# A look at net spin moment per atom and density of states near the Fermi level in crystals of three elements

None of the numbers below were measured. The net spin moment per atom and density of states near the Fermi level of these 6 crystals of three elements were calculated with WC+SOC in Elk 10.4.9. The crystal structures were relaxed beforehand with PBEsol, a different method from the one used for these values. Mean atomic masses need no calculations of this kind, since the formula fixes them.

```
crystal                    net moment per atom (μB)  DOS within 0.2 eV of the Fermi level (states/eV per atom)  mean atomic mass (u)
MnPtSb (half-Heusler)                          1.34                                                       0.27                 123.9
CaMnPb (P4/nmm)                                1.28                                                       0.84                 100.7
MnPdSb (half-Heusler)                          1.35                                                       0.27                  94.4
CaMnSn (P4/nmm)                                1.21                                                       0.80                  71.2
BaFeO3 (cubic perovskite)                      0.69                                                       0.23                  48.2
CaFeO3 (cubic perovskite)                      0.67                                                       0.23                  28.8
```

- Crystals with a higher mean atomic mass tend to have a larger net spin moment per atom as well, though not in every case.
- Not every crystal fits. MnPtSb has a mean atomic mass of 123.9 u and MnPdSb one of 94.4 u, so the mean atomic mass of MnPtSb is higher. Yet the net spin moment per atom of MnPtSb is smaller: 1.34 μB against 1.35 μB.
- Of all the crystals here, MnPdSb has the largest net spin moment per atom (1.35 μB) and CaFeO3 the smallest (0.67 μB).